**A table of crystals of three elements with their band gaps**

The table covers 11 crystals of three elements. Its columns give the band gaps, computed with LDA in the unnamed plane-wave code. One column is different: the mean atomic mass is taken from the formula, not from the calculations.

```
crystal	mean atomic mass (u)	band gap (eV)
MgO2H2 (P-3m1)	12	4.7
ScOF (P2_1/c)	27	4.5
LiAlH4 (I4_1/a)	6	3.4
SrHfO3 (Cmcm)	63	4.0
Bi4Ge3O12 (I-43d)	66	3.6
PbZrO3 (Pm-3m)	69	2.4
In2Ni3S2 (R-3m)	67	0.0
GaAlN2 (P-4m2)	31	3.1
CsGeBr3 (Pm-3m)	89	0.1
Rb2TiCl6 (Fm-3m)	48	2.1
AlPO4 (P2_1)	20	5.5
```

- The largest band gap belongs to AlPO4, with 5.5 eV. The smallest band gap belongs to In2Ni3S2, with 0.0 eV.
- Crystals with a higher mean atomic mass tend to have a smaller band gap. The rule is not strict.
- Compare ScOF and LiAlH4. ScOF has the higher mean atomic mass, 27 u against 6 u. But its band gap, 4.5 eV, is larger than the 3.4 eV of LiAlH4.
- Bi4Ge3O12 has a mean atomic mass of 66 u, and In2Ni3S2 one of 67 u. That is nearly the same. Yet the band gap is 3.6 eV for Bi4Ge3O12 and 0.0 eV for In2Ni3S2.
- Split the table in two. The 6 crystals that contain oxygen have a mean band gap of 4.1 eV. The others have a mean of 1.7 eV.